We calculated the effective electron mass, effective hole mass and band gap of 7 crystals that contain aluminium with mBJ in VASP 6.6.1, and the table summarizes the results. Before these calculations, the structures were relaxed with a different method, r2SCAN. The mean atomic mass in the table is not a result of the calculations. It follows directly from the formula.

```
crystal              electron mass (mₑ)  mean atomic mass (u)  hole mass (mₑ)  band gap (eV)
Al2PN (R3m)                       0.260                    25             0.4            0.4
YScAl4N6 (Pm)                     0.627                    27             0.8            2.3
Sc2AlIn2N5 (C2/m)                 0.655                    42             0.8            2.4
LaSc3Al4O12 (Im-3m)               0.976                    29             0.8            2.4
BaHfAl2O6 (P4/mmm)                0.687                    47             2.5            3.4
ScAl3Ga4N8 (Pm)                   0.309                    32             0.9            3.8
ScAlO3 (P6_3/mmc)                 1.832                    24             1.3            5.4
```

ScAlO3 has the largest band gap in the table (5.4 eV), and Al2PN the smallest (0.4 eV). The effective hole mass and the band gap tend to go together in this table: a larger effective hole mass usually comes with a larger band gap. Compare BaHfAl2O6 with ScAl3Ga4N8. Although BaHfAl2O6 has the larger effective hole mass (2.5 mₑ versus 0.9 mₑ), its band gap of 3.4 eV is smaller than the 3.8 eV of ScAl3Ga4N8.